**Gap between filled and empty levels and maximum atomic spin moment of point defects in crystals that contain oxygen**

The table lists gap between filled and empty levels and maximum atomic spin moment for 10 point defects in crystals that contain oxygen. All values were calculated with PBEsol+D3 in SIESTA. All crystal structures come from an earlier relaxation with r2SCAN.

\begin{tabular}{lrrrr}
\hline
crystal & crystal structure & defect & gap between filled and empty levels (eV) & max. spin moment of an atom (μB) \\
\hline
MgZn2O3 & Cm & Mg vacancy (site 1 of 2), cell of 35 atoms & 0.000 & 0.323 \\
LaGaO3 & R-3c & La vacancy, cell of 29 atoms & 0.000 & 0.616 \\
Cs2Al2As2O7 & Imm2 & N-doped, cell of 26 atoms & 0.535 & 0.750 \\
RbMgBO3 & P6\_3/mmc & Si-doped, cell of 36 atoms & 1.208 & 0.501 \\
Al2SiO5 & P-1 & Cd-doped, cell of 32 atoms & 0.051 & 0.220 \\
MgSiO3 & C2/c & Sb-doped, cell of 60 atoms & 0.471 & 0.297 \\
Mg2SiO4 & spinel & Mg vacancy, cell of 27 atoms & 0.000 & 0.275 \\
ZnCdO2 & P3m1 & N-doped, cell of 32 atoms & 0.000 & 0.419 \\
Na7Al3O8 & P-1 & Al vacancy (site 1 of 3), cell of 35 atoms & 0.064 & 0.879 \\
Li2O & Pnma & 12.5\% P & 0.000 & 0.529 \\
\hline
\end{tabular}

In this set, the maximum atomic spin moment does not follow the gap between filled and empty levels in any clear way.